Here we look at 9 crystals of space group R-3m that contain fluorine. For each of them the table gives the mean nearest-neighbour distance, minimum direct gap, effective electron mass and density, calculated with PBE+D3(BJ) in CP2K.

```
crystal	mean nearest-neighbour distance (Å)	minimum direct gap (eV)	electron mass (mₑ)	density (g/cm³)
KIF2	2.265	2.51	2.456	3.5
RbIF2	2.317	2.55	1.655	4.1
CsIF2	2.365	2.58	1.070	4.4
NaIF2	2.152	2.50	0.785	3.5
CsCuF2	2.506	0.50	0.577	5.5
CsAuF2	2.668	0.41	0.518	7.5
CsAgF2	2.654	2.01	0.456	5.7
Sr2NF	2.619	1.68	0.333	4.6
K4AsF	2.875	0.70	0.184	2.4
```

- Crystals with a larger mean nearest-neighbour distance tend to have a smaller minimum direct gap.
- We should not read too much into this tendency. For CsIF2 the mean nearest-neighbour distance is 2.365 Å and for NaIF2 it is 2.152 Å, so CsIF2 has the larger mean nearest-neighbour distance. Its minimum direct gap, however, is larger, at 2.58 eV against 2.50 eV.
- The mean nearest-neighbour distance is almost the same for CsAuF2 and CsAgF2, at 2.668 Å and 2.654 Å. Their minimum direct gaps, 0.41 eV and 2.01 eV, differ clearly.